Calculations with r2SCAN, run in VASP, provide the effective hole mass and c-axis lattice thermal conductivity at 300 K of the 16 crystals that contain phosphorus in the table below. The mean atomic mass in the table follows from the formula rather than from the calculations.

<table>
<tr><th>crystal</th><th>mean atomic mass (u)</th><th>hole mass (mₑ)</th><th>c-axis lattice thermal conductivity at 300 K (W/(m K))</th></tr>
<tr><td>CsMg4P3 (P4/mmm)</td><td>40.4</td><td>1.18</td><td>1.2</td></tr>
<tr><td>Cs2Mg2SbP (P4mm)</td><td>77.9</td><td>0.65</td><td>0.6</td></tr>
<tr><td>RbCdP (P4/nmm)</td><td>76.3</td><td>0.53</td><td>1.4</td></tr>
<tr><td>NaLi2LaP2 (P-3m1)</td><td>39.6</td><td>0.48</td><td>1.9</td></tr>
<tr><td>CaAlPO (P6_3mc)</td><td>28.5</td><td>0.43</td><td>9.7</td></tr>
<tr><td>Al3Ga3AsP5 (P3m1)</td><td>43.3</td><td>0.36</td><td>31.9</td></tr>
<tr><td>CaMg2AsP (P3m1)</td><td>38.9</td><td>0.35</td><td>5.0</td></tr>
<tr><td>CsCd4P3 (P4/mmm)</td><td>84.4</td><td>0.31</td><td>0.5</td></tr>
<tr><td>Al3B2As3P2 (R3m)</td><td>38.9</td><td>0.30</td><td>14.2</td></tr>
<tr><td>GaAlP2 (R3m)</td><td>39.7</td><td>0.28</td><td>45.0</td></tr>
<tr><td>Al3In2As3P2 (R3m)</td><td>59.7</td><td>0.27</td><td>11.5</td></tr>
<tr><td>AlGa2As2P (P3m1)</td><td>57.9</td><td>0.18</td><td>30.1</td></tr>
<tr><td>Ga2AsP (P-4m2)</td><td>61.3</td><td>0.17</td><td>40.0</td></tr>
<tr><td>Ga2InAsP2 (I-4m2)</td><td>65.2</td><td>0.17</td><td>28.4</td></tr>
<tr><td>AlGa2Sb2P (P3m1)</td><td>73.5</td><td>0.14</td><td>19.3</td></tr>
<tr><td>GaIn2As2P (I-4m2)</td><td>80.0</td><td>0.09</td><td>20.9</td></tr>
</table>

The c-axis lattice thermal conductivity at 300 K ranges from 0.5 W/(m K) for CsCd4P3 to 45.0 W/(m K) for GaAlP2. The effective hole mass and the c-axis lattice thermal conductivity at 300 K tend to move in opposite directions: a larger effective hole mass usually comes with a lower c-axis lattice thermal conductivity at 300 K. Compare Al3Ga3AsP5 with Al3In2As3P2: the effective hole mass is 0.36 mₑ for Al3Ga3AsP5 and 0.27 mₑ for Al3In2As3P2, while the c-axis lattice thermal conductivity at 300 K is 31.9 W/(m K) and 11.5 W/(m K). So the crystal with the larger effective hole mass here has the higher c-axis lattice thermal conductivity at 300 K. On average, the c-axis lattice thermal conductivity at 300 K is 30.8 W/(m K) for the 7 crystals that contain gallium and 5.1 W/(m K) for the rest.